Calculated Young's modulus and lattice parameter c for crystals of space group I-42m that contain antimony

This table collects calculated values for 10 crystals of space group I-42m that contain antimony. The properties shown are Young's modulus and lattice parameter c, and every value comes from PBEsol calculations in VASP 6.6.1.

| crystal | Young's modulus (GPa) | c (Å) |
|---|---|---|
| Ga4SbAs2P | 104 | 11.39 |
| Al4SbAs2P | 96 | 11.45 |
| Ga4SbAs3 | 98 | 11.53 |
| Al4Sb2AsP | 87 | 11.75 |
| Cu3SbTe4 | 49 | 11.98 |
| Al4Sb3As | 79 | 12.07 |
| In4SbAs2P | 67 | 12.24 |
| Al2GaInSb4 | 69 | 12.43 |
| AlGaIn2Sb4 | 62 | 12.67 |
| In4GeSb2Te | 51 | 12.91 |

There is a tendency in the table: where the lattice parameter c is larger, the Young's modulus is usually lower. It is a tendency, not a strict law, so some crystals may not follow it. We can see an exception when we compare Al2GaInSb4 with Cu3SbTe4. Al2GaInSb4 has the larger lattice parameter c (12.43 Å against 11.98 Å), and yet its Young's modulus of 69 GPa is higher than the 49 GPa of Cu3SbTe4. Among these crystals, the Young's modulus is highest for Ga4SbAs2P, where it reaches 104 GPa. It is lowest for Cu3SbTe4, at 49 GPa. Look at the series Al4SbAs2P 96 GPa, Ga4SbAs2P 104 GPa, In4SbAs2P 67 GPa. The crystals share all elements but one, and that one moves down a group. The Young's modulus changes along the way, but not always in the same direction. On average, the Young's modulus is 88 GPa for the 6 crystals that contain arsenic and 58 GPa for all the others.